Films with (110) faces: density of states near the Fermi level and work function

Below are density of states near the Fermi level and work function of 8 films with (110) faces. All values come from BLYP calculations in SIESTA 5.4.2. The underlying structures come from a prior relaxation with PBEsol.

```
crystal         crystal structure    film  DOS within 0.2 eV of the Fermi level (states/eV per atom)  work function (eV)
Al2CuRu(110)               P4/mmm   6.4 Å                                                       0.40               4.160
InPd(110)               CsCl type  13.8 Å                                                       0.42               4.018
Al5Cu3Ru2(110)               C2/m   4.0 Å                                                       0.56               3.917
Ni2AgSn(110)              Heusler   8.6 Å                                                       0.59               4.125
Nb6C5(110)                   C2/m   4.5 Å                                                       0.75               2.645
AlFe2Co(110)               P4/mmm   3.9 Å                                                       0.92               3.950
Ti2Co(110)                 I4/mmm  10.4 Å                                                       1.16               3.042
Sc2ZnAl(110)              Heusler   4.7 Å                                                       1.27               2.485
```

The work function is largest for Al2CuRu(110), at 4.160 eV, and smallest for Sc2ZnAl(110), at 2.485 eV. The work function and the density of states near the Fermi level largely run against each other: a larger work function usually comes with a lower density of states near the Fermi level. An exception: the work function of Ni2AgSn(110) is larger than that of InPd(110) (4.125 eV against 4.018 eV), whereas its density of states near the Fermi level is higher (0.59 states/eV per atom against 0.42 states/eV per atom). Al5Cu3Ru2(110) and AlFe2Co(110) have nearly the same work function (3.917 eV and 3.950 eV) but clearly different density of states near the Fermi level (0.56 states/eV per atom and 0.92 states/eV per atom).